Effective hole mass and minimum direct gap computed for crystals of four elements

This table lists the effective hole mass and minimum direct gap of 11 crystals of four elements, calculated with optB88-vdW in CP2K. Structural relaxation was carried out separately, with r2SCAN, before the properties were computed. Mean atomic masses are included for reference. They follow from the formula of each crystal.

```
crystal       structure  hole mass (mₑ)  minimum direct gap (eV)  mean atomic mass (u)
ZnPb2Te2Se         P3m1           0.553                     0.81                135.66
Zn2Cd3Se2S3          Cm           0.252                     0.94                 72.21
Cs2Sn2Br3Cl3       Pmm2           0.126                     1.00                 84.93
SrCaAsI            Pmm2           0.860                     1.01                 82.38
LaSn2BiO6           R-3           1.452                     1.27                 68.13
Cs2Pb2Br3Cl3       Pmm2           0.177                     1.85                102.63
Li2MoGeO6           R-3           1.989                     2.61                 27.85
La2AlBiO6         P-6m2           0.932                     2.75                 60.98
Ba3SrTa2O9     P6_3/mmc           2.388                     3.93                 67.03
Rb2KAsF6          Fm-3m           2.013                     4.66                 39.89
Rb2KInF6          Fm-3m           2.163                     5.59                 43.88
```

In general, a larger minimum direct gap is accompanied by a larger effective hole mass, with some exceptions. Cs2Sn2Br3Cl3 and ZnPb2Te2Se run against the tendency: with a minimum direct gap of 1.00 eV against 0.81 eV, Cs2Sn2Br3Cl3 has the larger minimum direct gap, whereas its effective hole mass, 0.126 mₑ against 0.553 mₑ, is smaller. Of the crystals listed, Rb2KInF6 has the largest minimum direct gap (5.59 eV) and ZnPb2Te2Se the smallest (0.81 eV).